What follows is a table of minimum direct gap and effective electron mass for 9 crystals that contain germanium, computed with GPAW at the rSCAN level. Structural relaxation was done in a separate, earlier step with rev-vdW-DF2, and the values here were computed on the resulting structures. The column with the mean atomic mass is taken from the formula of each crystal rather than from the calculations.

| crystal | structure | mean atomic mass (u) | minimum direct gap (eV) | electron mass (mₑ) |
|---|---|---|---|---|
| Ge2BiSbTe5 | P3m1 | 123.8 | 0.397 | 0.09 |
| Ge4Te2SeS | Pm | 82.1 | 0.706 | 0.25 |
| Ge6Sn2Se5S3 | Pm | 72.8 | 1.006 | 0.28 |
| Ge3SnSe4 | Pm | 81.6 | 1.023 | 0.23 |
| Ge4Se3S | Pm | 69.9 | 1.181 | 0.25 |
| GeS | Pnma | 52.3 | 1.363 | 0.26 |
| Ge3SnS4 | Pm | 58.1 | 1.393 | 0.25 |
| Ge3I4Br2 | P-3m1 | 98.4 | 1.477 | 0.50 |
| GeO | Pnma | 44.3 | 1.905 | 0.55 |

The minimum direct gap is largest for GeO, with 1.905 eV, and smallest for Ge2BiSbTe5, with 0.397 eV. As a rule, though not without exceptions, the crystals whose minimum direct gap is larger are also those whose effective electron mass is larger. One departure from this trend is Ge3SnS4: its minimum direct gap of 1.393 eV is larger than that of Ge6Sn2Se5S3 (1.006 eV), yet its effective electron mass, 0.25 mₑ, is smaller than the 0.28 mₑ of Ge6Sn2Se5S3. It should be kept in mind that calculations like these cannot tell whether all of the crystals can be made, and some of them have so far existed only on paper.